### Films that contain chlorine: band gap and ionisation energy

The band gap and ionisation energy given here for 7 films that contain chlorine are computed values. They come from HSE06 calculations carried out with Quantum ESPRESSO 7.5. Before these calculations, all structures had been relaxed with r2SCAN.

| crystal | crystal structure | film | band gap (eV) | ionisation energy (eV) |
|---|---|---|---|---|
| Ca3Cl2F4(111) | – | 9 Å, Cl at the surface | 6.91 | 9.557 |
| CdCl2(001) | Pnnm | 3.9 Å | 4.68 | 8.815 |
| CaCl2(001) | Pnnm | 8.2 Å | 6.38 | 8.064 |
| LiCl(110) | rock salt | 7.2 Å | 6.27 | 7.690 |
| BaClF(100) | P4/nmm | 8.7 Å | 6.24 | 7.194 |
| CsAgCl2(001) | Cmcm | 8.3 Å | 4.14 | 6.413 |
| YH2Cl(11-20) | P6/mmm | 11.4 Å | 2.28 | 5.353 |

The band gap of Ca3Cl2F4(111) is the largest in this set, at 6.91 eV. At the other end, YH2Cl(11-20) has a band gap of 2.28 eV. There is a tendency for ionisation energy and band gap to move in the same direction. Crystals with a higher ionisation energy mostly show a larger band gap. The trend does not hold for CdCl2(001) and LiCl(110). CdCl2(001) has a higher ionisation energy than LiCl(110) (8.815 eV and 7.690 eV). Its band gap of 4.68 eV is still smaller than the 6.27 eV of LiCl(110).